The following band gaps of 14 crystals that contain magnesium come from calculations I ran in Quantum ESPRESSO with LDA. I took the structures from an earlier relaxation at the rev-vdW-DF2 level. Unlike the other columns, the mean atomic mass is fixed by the formula.

| crystal | structure | mean atomic mass (u) | band gap (eV) |
|---|---|---|---|
| MgZn2SnO4 | Cm | 42 | 0.891 |
| MgCl2 | R-3m | 32 | 5.116 |
| MgSn3O4 | Cm | 56 | 1.221 |
| MgPbO2 | P4mm | 66 | 1.553 |
| MgS | rock salt | 28 | 2.568 |
| MgGe2O3 | P4mm | 36 | 1.003 |
| MgCdSn2O4 | P4mm | 55 | 0.693 |
| MgI2 | CdI2 type | 93 | 3.284 |
| MgO | rock salt | 20 | 4.613 |
| MgTiGe2Te5 | P3m1 | 95 | 0.000 |
| MgGe2Sn3O6 | P4mm | 52 | 1.339 |
| SrMgI4 | R-3m | 103 | 1.560 |
| MgCu2O3 | P4mm | 33 | 0.000 |
| MgPb2O3 | P4mm | 81 | 1.798 |

There is no evident tendency linking mean atomic mass and band gap among these entries.

The calculations do not establish that each of these crystals can be made, and some of them are purely hypothetical.